## Films with (0001) faces: surface energy and mean nearest-neighbour distance

The table lists surface energy and mean nearest-neighbour distance for 15 films with (0001) faces. All values were calculated at the PET-OMat-S level with UPET.

<table>
<tr><th>crystal</th><th>crystal structure</th><th>film</th><th>surface energy (J/m²)</th><th>mean nearest-neighbour distance (Å)</th></tr>
<tr><td>Na3Sb(0001)</td><td>P6_3/mmc</td><td>9.5 Å</td><td>0.245</td><td>3.116</td></tr>
<tr><td>Pb(0001)</td><td>hcp</td><td>14.9 Å</td><td>0.251</td><td>3.483</td></tr>
<tr><td>LaCl3(0001)</td><td>P6_3/m</td><td>10.8 Å</td><td>0.310</td><td>2.857</td></tr>
<tr><td>Ge(0001)</td><td>hcp</td><td>10.0 Å</td><td>0.310</td><td>2.858</td></tr>
<tr><td>CrSn2(0001)</td><td>P6_222</td><td>9.9 Å</td><td>0.348</td><td>2.880</td></tr>
<tr><td>Li2AuP(0001)</td><td>P6_3/mmc</td><td>11.7 Å</td><td>0.387</td><td>2.523</td></tr>
<tr><td>Ti3Se4(0001)</td><td>P6_3/m</td><td>3.6 Å</td><td>0.396</td><td>2.478</td></tr>
<tr><td>TiGe(0001)</td><td>P6_3/mmc</td><td>12.7 Å</td><td>1.154</td><td>2.520</td></tr>
<tr><td>Cu(0001)</td><td>hcp</td><td>6.3 Å</td><td>1.414</td><td>2.547</td></tr>
<tr><td>Pd2Pt7(0001)</td><td>P-31m</td><td>6.8 Å</td><td>1.436</td><td>2.784</td></tr>
<tr><td>Al3Ni2(0001)</td><td>P-3m1</td><td>14.6 Å</td><td>1.670</td><td>2.429</td></tr>
<tr><td>NbSi2(0001)</td><td>P6_422</td><td>8.8 Å</td><td>1.869</td><td>2.563</td></tr>
<tr><td>TaSi2(0001)</td><td>P6_222</td><td>8.7 Å</td><td>1.965</td><td>2.564</td></tr>
<tr><td>Co(0001)</td><td>P6_3/mmc</td><td>14.1 Å</td><td>2.073</td><td>2.450</td></tr>
<tr><td>SiO2(0001)</td><td>P3_221</td><td>5.4 Å</td><td>2.231</td><td>1.582</td></tr>
</table>

The highest surface energy in the table is that of SiO2(0001) (2.231 J/m²), the lowest that of Na3Sb(0001) (0.245 J/m²). Crystals with a larger mean nearest-neighbour distance tend to have a lower surface energy. One exception: mean nearest-neighbour distance is 2.564 Å for TaSi2(0001) and 2.478 Å for Ti3Se4(0001), while surface energy is 1.965 J/m² for TaSi2(0001) and 0.396 J/m² for Ti3Se4(0001), so the surface energy of TaSi2(0001) is higher despite its larger mean nearest-neighbour distance.